# Crystals of space group Cm: calculated Debye temperature and longitudinal speed of sound

We report the Debye temperature and longitudinal speed of sound of 14 crystals of space group Cm. Each value was calculated with PET-OMat-S, as implemented in UPET 0.3.1.

| crystal | elastic Debye temperature (K) | longitudinal speed of sound (km/s) |
|---|---|---|
| MgZnCd4Te6 | 167.41 | 3.24 |
| Mn2TeS | 179.93 | 3.48 |
| AlGaInSb3 | 224.92 | 3.84 |
| Al2In4Sb3As3 | 225.05 | 3.89 |
| Al2GaCd3As3Se3 | 256.38 | 4.22 |
| AlInB2Sb4 | 260.40 | 4.15 |
| Si3Ge5Sn2 | 329.23 | 4.90 |
| NiCuRu2 | 383.75 | 5.53 |
| Zn3Al3As2PS3 | 385.94 | 5.73 |
| Al5Ga3As5N3 | 387.05 | 5.58 |
| ZrHfSi3Ge | 419.59 | 5.58 |
| Al3GaB2As5P | 429.01 | 6.03 |
| Zr2Ti3MoN6 | 659.79 | 7.96 |
| V2Mo2Si7Ge | 673.78 | 7.94 |

A higher Debye temperature is, in most cases, accompanied by a higher longitudinal speed of sound. The trend does not hold for ZrHfSi3Ge and Zn3Al3As2PS3. Although the Debye temperature of ZrHfSi3Ge is higher (419.59 K compared with 385.94 K), its longitudinal speed of sound is lower, at 5.58 km/s against 5.73 km/s. The highest longitudinal speed of sound in the set belongs to Zr2Ti3MoN6, at 7.96 km/s, while MgZnCd4Te6 has the lowest longitudinal speed of sound, at 3.24 km/s. The mean longitudinal speed of sound is 3.96 km/s among the 3 crystals that contain indium and 5.47 km/s among the rest.